### Volume per atom and density of elemental crystals

We calculated the volume per atom and density of 10 elemental crystals with r2SCAN+D3(BJ), using the unnamed code. The results are listed below.

\begin{tabular}{lrrr}
\hline
crystal & structure & volume per atom (Å³) & density (g/cm³) \\
\hline
Ta & bcc & 17.8 & 16.8 \\
Mo & bcc & 15.4 & 10.3 \\
Bi & R-3m & 35.5 & 9.8 \\
Tb & fcc & 32.3 & 8.2 \\
I & Fmmm & 39.7 & 5.3 \\
Se & P3\_121 & 27.1 & 4.8 \\
P & Pm-3m & 14.1 & 3.6 \\
Ba & bcc & 63.0 & 3.6 \\
P & R-3m & 15.5 & 3.3 \\
P & C2/m & 28.9 & 1.8 \\
\hline
\end{tabular}

Sorting the rows by density leaves the volume per atom without any recognisable pattern. Mean atomic mass in u divided by volume per atom in Å³, times 1.6605, gives the density in g/cm³. The volume per atom is largest for Ba, at 63.0 Å³, and smallest for P (Pm-3m), at 14.1 Å³.